**The mean nearest-neighbour distance, c-axis product of resistivity and mean free path, Fermi velocity and density of elemental crystals**

For 8 elemental crystals, the mean nearest-neighbour distance, c-axis product of resistivity and mean free path, Fermi velocity and density were calculated with PBE, using SIESTA 5.4.2. The results are collected in the table that follows.

| crystal | structure | mean nearest-neighbour distance (Å) | c-axis product of resistivity and mean free path (×10⁻¹⁶ Ω m²) | mean Fermi velocity (×10⁵ m/s) | density (g/cm³) |
|---|---|---|---|---|---|
| Na | hcp | 3.72 | 13.997 | 11.23 | 1.04 |
| In | I4/mmm | 3.37 | 7.865 | 14.38 | 6.81 |
| Sn | I4_1/amd | 3.09 | 9.724 | 12.46 | 6.82 |
| Sn | hcp | 3.39 | 6.710 | 12.46 | 6.94 |
| Ag | hcp | 2.95 | 9.109 | 13.61 | 9.85 |
| Lu | hcp | 3.40 | 6.099 | 2.94 | 10.03 |
| Pb | hcp | 3.54 | 8.424 | 11.13 | 10.51 |
| Os | hcp | 2.70 | 4.397 | 7.68 | 22.02 |

Of all the entries, Na shows the largest c-axis product of resistivity and mean free path and Os the smallest: 13.997 ×10⁻¹⁶ Ω m² against 4.397 ×10⁻¹⁶ Ω m². Broadly speaking, density and c-axis product of resistivity and mean free path move in opposite directions in this table. One departure from the rule concerns Ag and In. Although Ag has the higher density (9.85 g/cm³, compared with 6.81 g/cm³), its c-axis product of resistivity and mean free path of 9.109 ×10⁻¹⁶ Ω m² is larger than the 7.865 ×10⁻¹⁶ Ω m² of In.